## Minimum direct gap and effective hole mass in crystals that contain zinc, computed values

Here you find calculated minimum direct gap and effective hole mass for 9 crystals that contain zinc. The method is PBE, and the program is FLEUR. The crystal structures were relaxed beforehand with another method, LDA.

| crystal | minimum direct gap (eV) | hole mass (mₑ) |
|---|---|---|
| ZnCdHgTe3 (Imm2) | 0.401 | 0.1 |
| Zn3Te2Se (P3m1) | 0.792 | 0.2 |
| CdZnS2 (P-4m2) | 1.598 | 0.3 |
| Zn4WO7 (F-43m) | 2.872 | 2.0 |
| MgZnGe2O6 (R3) | 3.398 | 2.1 |
| Mg2ZnO3 (P-3m1) | 3.489 | 1.1 |
| Ca5ZnO6 (P-3m1) | 3.653 | 0.9 |
| Mg5ZnO6 (P-3m1) | 3.793 | 1.7 |
| Mg4ZnO5 (Immm) | 3.884 | 2.1 |

As a rule, a larger minimum direct gap comes with a larger effective hole mass. There may be exceptions. Compare Ca5ZnO6 (minimum direct gap 3.653 eV, effective hole mass 0.9 mₑ) with Zn4WO7 (minimum direct gap 2.872 eV, effective hole mass 2.0 mₑ). Ca5ZnO6 has the larger minimum direct gap, yet the smaller effective hole mass. 6 crystals in the table contain oxygen. Their mean effective hole mass is 1.7 mₑ. For the others, the mean is 0.2 mₑ.